On the Young's modulus, Poisson's ratio and transverse speed of sound of crystals that contain oxygen

MACE-MPA-0 calculations in MACE 0.3.16 give the Young's modulus, Poisson's ratio and transverse speed of sound shown below for 13 crystals that contain oxygen.

| crystal | Young's modulus (GPa) | Poisson's ratio | transverse speed of sound (km/s) |
|---|---|---|---|
| LuScGa2O6 (P-3m1) | 204.29 | 0.297 | 3.5 |
| LuScTa2O8 (P2) | 169.28 | 0.322 | 2.8 |
| Hf2TiNbO8 (I-4m2) | 196.76 | 0.371 | 3.0 |
| TiCo2SnO6 (R3) | 158.47 | 0.339 | 3.2 |
| CaMgMn3O8 (Cm) | 132.60 | 0.315 | 3.5 |
| Mg2ZrSiO6 (R3) | 215.94 | 0.245 | 4.5 |
| HfSiGeSnO8 (Cmm2) | 295.29 | 0.270 | 4.1 |
| HfSi2O6 (C2/c) | 137.25 | 0.258 | 3.4 |
| La3ScO6 (Cm) | 108.89 | 0.332 | 2.7 |
| ScCuSeO (Pmm2) | 107.82 | 0.283 | 2.8 |
| MgZnCd2O4 (P-4m2) | 77.69 | 0.373 | 2.3 |
| TiTaO4 (P-42_1m) | 203.74 | 0.325 | 3.3 |
| NaLaTa2O6 (Fm-3m) | 165.42 | 0.367 | 2.8 |

HfSiGeSnO8 shows the highest Young's modulus here (295.29 GPa), while MgZnCd2O4 shows the lowest (77.69 GPa). Where the Young's modulus is higher, the transverse speed of sound is usually higher too. This does not hold for Hf2TiNbO8 and CaMgMn3O8. Although Hf2TiNbO8 has the higher Young's modulus (196.76 GPa against 132.60 GPa), its transverse speed of sound of 3.0 km/s is lower than the 3.5 km/s of CaMgMn3O8. Compared with HfSi2O6, LuScTa2O8 too has a higher Young's modulus (169.28 GPa to 137.25 GPa) and yet a lower transverse speed of sound (2.8 km/s to 3.4 km/s). Averaged over the 3 crystals that contain silicon, the Young's modulus is 216.16 GPa. For the rest it is 152.50 GPa.